Listed below are 9 crystals of four elements together with their effective electron mass, mean nearest-neighbour distance and density, as calculated in VASP at the PBEsol level. Bear in mind that the mean atomic mass is a property of the formula alone and not an output of the calculations.

```json
[
  {"crystal": "RbLiMgF4", "structure": "P4/mmm", "electron mass (mₑ)": 0.561, "mean nearest-neighbour distance (Å)": 2.1142, "density (g/cm³)": 3.1, "mean atomic mass (u)": 28},
  {"crystal": "ZnAgAsO4", "structure": "I-4", "electron mass (mₑ)": 0.327, "mean nearest-neighbour distance (Å)": 1.8401, "density (g/cm³)": 5.1, "mean atomic mass (u)": 45},
  {"crystal": "MnCdTeSe", "structure": "Cm", "electron mass (mₑ)": 0.132, "mean nearest-neighbour distance (Å)": 2.6002, "density (g/cm³)": 5.3, "mean atomic mass (u)": 93},
  {"crystal": "K4NaCuSb2", "structure": "R-3m", "electron mass (mₑ)": 0.165, "mean nearest-neighbour distance (Å)": 3.1203, "density (g/cm³)": 3.0, "mean atomic mass (u)": 61},
  {"crystal": "Al2Ga4PN5", "structure": "P1", "electron mass (mₑ)": 0.179, "mean nearest-neighbour distance (Å)": 1.9478, "density (g/cm³)": 4.9, "mean atomic mass (u)": 36},
  {"crystal": "Mg3Hg3Se5S", "structure": "P31m", "electron mass (mₑ)": 0.053, "mean nearest-neighbour distance (Å)": 2.5506, "density (g/cm³)": 5.7, "mean atomic mass (u)": 92},
  {"crystal": "Nb2SbAsO8", "structure": "P1", "electron mass (mₑ)": 1.403, "mean nearest-neighbour distance (Å)": 1.9006, "density (g/cm³)": 5.5, "mean atomic mass (u)": 43},
  {"crystal": "CsKHCl", "structure": "P4mm", "electron mass (mₑ)": 0.842, "mean nearest-neighbour distance (Å)": 2.8847, "density (g/cm³)": 2.6, "mean atomic mass (u)": 52},
  {"crystal": "NaAsBrN", "structure": "R3m", "electron mass (mₑ)": 0.515, "mean nearest-neighbour distance (Å)": 2.4277, "density (g/cm³)": 4.7, "mean atomic mass (u)": 48}
]
```

The largest mean nearest-neighbour distance in the table belongs to K4NaCuSb2, at 3.1203 Å, and the smallest to ZnAgAsO4, at 1.8401 Å. There is a tendency, rather than a strict rule, for a higher mean atomic mass to accompany a larger mean nearest-neighbour distance.

One case running against this is ZnAgAsO4, whose mean atomic mass (45 u) exceeds that of RbLiMgF4 (28 u) while its mean nearest-neighbour distance (1.8401 Å) is smaller than that of RbLiMgF4 (2.1142 Å). A further exception is MnCdTeSe, which has a higher mean atomic mass than K4NaCuSb2 (93 u compared with 61 u) but a smaller mean nearest-neighbour distance (2.6002 Å compared with 3.1203 Å).